### Crystals that contain germanium: band gaps

The band gaps in the following table were computed in SIESTA with PBEsol+D3(BJ), for 15 crystals that contain germanium. The crystal structures were relaxed beforehand with a different method, PBE. I added the mean atomic mass for comparison. It comes from the formula, not from the calculations.

\begin{tabular}{lrrr}
\hline
crystal & structure & mean atomic mass (u) & band gap (eV) \\
\hline
SiGeO4 & P6\_3mc & 27.5 & 3.63 \\
SiGeO4 & P2\_1 & 27.5 & 3.72 \\
Na4SiGeSO5 & Cm & 25.4 & 2.69 \\
Si5GeN8 & I-4 & 23.2 & 3.38 \\
GeSnO4 & Pmn2\_1 & 42.6 & 0.47 \\
Si3Ge3N8 & Pm & 29.6 & 3.10 \\
SiGeO4 & Cmmm & 27.5 & 2.35 \\
GeO2 & P6\_3/mmc & 34.9 & 1.88 \\
GeSnC2 & P6\_3mc & 53.8 & 1.36 \\
SiGe3O8 & P3m1 & 31.2 & 2.51 \\
Na4SiGeS4O2 & Cm & 29.4 & 2.42 \\
Na4SiGeS6 & Cm & 32.1 & 2.23 \\
In2SiGeO7 & Cm & 40.2 & 2.06 \\
Si2GeCO8 & P3 & 22.4 & 3.99 \\
Si3GeO8 & P3m1 & 23.7 & 4.31 \\
\hline
\end{tabular}

As a rule, a larger band gap goes with a lower mean atomic mass in this table, with some exceptions. This does not hold for Si3Ge3N8 and SiGeO4 (Cmmm). Although Si3Ge3N8 has a larger band gap, 3.10 eV against 2.35 eV, its mean atomic mass of 29.6 u is higher than the 27.5 u of SiGeO4 (Cmmm).

Band gaps calculated with PBEsol+D3(BJ) are usually smaller than measured ones.